The table below lists the surface energy and ionisation energy of 15 films with (110) faces, calculated with r2SCAN in the unnamed code.

\begin{tabular}{lrrrr}
\hline
crystal & crystal structure & film & surface energy (J/m²) & ionisation energy (eV) \\
\hline
Ba3ZnN2O(110) & P4/mmm & 14.4 Å & 0.4 & 2.4 \\
NbVO4(110) & I4\_1md & 7.0 Å & 1.1 & 5.4 \\
LiH(110) & rock salt & 8.5 Å & 0.8 & 4.6 \\
Cs3AlF6(110) & Fm-3m & 13.0 Å & 0.3 & 6.8 \\
YTaO4(110) & C2/c & 14.2 Å & 1.2 & 5.5 \\
CdGeAs2(110) & I-42d & 16.8 Å & 0.6 & 5.2 \\
CaMgGe(110) & half-Heusler & 19.2 Å & 0.8 & 3.7 \\
GaP(110) & zinc blende & 21.1 Å & 0.9 & 5.5 \\
ThBaTe4(110) & C2/m & 11.4 Å & 0.5 & 5.1 \\
LiF(110) & rock salt & 15.6 Å & 0.9 & 7.6 \\
SnO2(110) & Pbcn & 11.0 Å & 1.5 & 7.5 \\
InSb(110) & zinc blende & 14.1 Å & 0.4 & 4.7 \\
TiPtGe(110) & half-Heusler & 4.2 Å & 2.0 & 4.3 \\
ZrCoBi(110) & half-Heusler & 8.8 Å & 1.6 & 4.1 \\
ThSiO4(110) & I4\_1/amd & 12.6 Å & 1.3 & 7.3 \\
\hline
\end{tabular}

Among the crystals considered, TiPtGe(110) has the highest surface energy (2.0 J/m²) and Cs3AlF6(110) the lowest (0.3 J/m²). No clear relation between the surface energy and the ionisation energy is apparent in these data.